Outward shift of the neighbours, maximum atomic spin moment and maximum shift of a host atom of point defects in crystals that contain tantalum

Listed below are 7 point defects in crystals that contain tantalum together with their outward shift of the neighbours, maximum atomic spin moment and maximum shift of a host atom. These quantities were computed at the PBEsol level, and the unnamed code was used for all calculations.

| crystal | crystal structure | defect | mean outward shift of neighbours (Å) | max. spin moment of an atom (μB) | max. shift of a host atom (Å) |
|---|---|---|---|---|---|
| KLiTa2O6 | R3 | Ta vacancy (site 1 of 2), cell of 29 atoms | 0.372 | 0.977 | 0.89 |
| TaCr3Ag2S8 | R-3m | Ag-on-S antisite (next to 1 Ag, 2 Cr and 1 Ta), cell of 28 atoms | 0.281 | 2.757 | 0.53 |
| Ta3Al3N8 | Pm | Al vacancy (site 3 of 3), cell of 41 atoms | 0.248 | 0.489 | 0.42 |
| YTaSi2O8 | I-4m2 | Ta-on-Si antisite (site 2 of 2), cell of 36 atoms | 0.169 | 0.124 | 0.18 |
| Y2TaNbO8 | C2 | Y vacancy (site 1 of 2), cell of 23 atoms | 0.150 | 0.537 | 0.28 |
| Ba3MgTaNbO9 | P3m1 | Ba vacancy (site 1 of 3), cell of 29 atoms | 0.029 | 0.248 | 0.09 |
| TaCo4Ir | F-43m | Ta vacancy, cell of 23 atoms | -0.012 | 1.550 | 0.04 |

A tendency for the outward shift of the neighbours to be larger in crystals whose maximum shift of a host atom is larger can be seen in the table. An exception is found for the Y vacancy in Y2TaNbO8 and the Ta-on-Si antisite in YTaSi2O8. The maximum shift of a host atom of the Y vacancy in Y2TaNbO8 is larger (0.28 Å against 0.18 Å), yet its outward shift of the neighbours is smaller (0.150 Å against 0.169 Å). The outward shift of the neighbours ranges from -0.012 Å for the Ta vacancy in TaCo4Ir to 0.372 Å for the Ta vacancy in KLiTa2O6.